# Band gap, mean nearest-neighbour distance and density of crystals of four elements

All values in the table are calculated. They cover the band gap, mean nearest-neighbour distance and density of 12 crystals of four elements and come from MS2 runs in VASP 6.6.1.

```
crystal      structure  band gap (eV)  mean nearest-neighbour distance (Å)  density (g/cm³)
CsSnBrCl2       P4/mmm           0.56                                3.038              3.7
CaCdAsI           Pmm2           1.37                                2.761              3.8
TiNb3Al4Ru8       R-3m           0.00                                2.628              9.0
CdHg3SeS3         Amm2           0.00                                2.570              6.9
Co2NiRuSi8        C2/m           0.00                                2.305              5.3
Ba2PbBiO6         C2/m           0.00                                2.284              8.0
TaNbWC3           P3m1           0.00                                2.200             12.6
Ba2NbRuO6       P4/mmm           0.00                                2.168              7.0
Sr2ZrTiO6       P4/mmm           2.72                                2.152              5.2
TiNbPb2O6       P4/mmm           0.00                                2.139              8.5
AlGaSbN           Pmm2           0.00                                2.135              5.3
Al2In2PN3         Pmm2           0.00                                2.044              5.0
```

The highest density belongs to TaNbWC3 (12.6 g/cm³), the lowest density to CsSnBrCl2 (3.7 g/cm³). Crystals with a higher density tend to have a smaller band gap. Compare Sr2ZrTiO6 and CsSnBrCl2: 5.2 g/cm³ against 3.7 g/cm³ for the density, but 2.72 eV against 0.56 eV for the band gap, so the band gap of Sr2ZrTiO6 is larger despite its higher density. Sr2ZrTiO6 and AlGaSbN are close in density, 5.2 g/cm³ against 5.3 g/cm³, but not in band gap, 2.72 eV against 0.00 eV.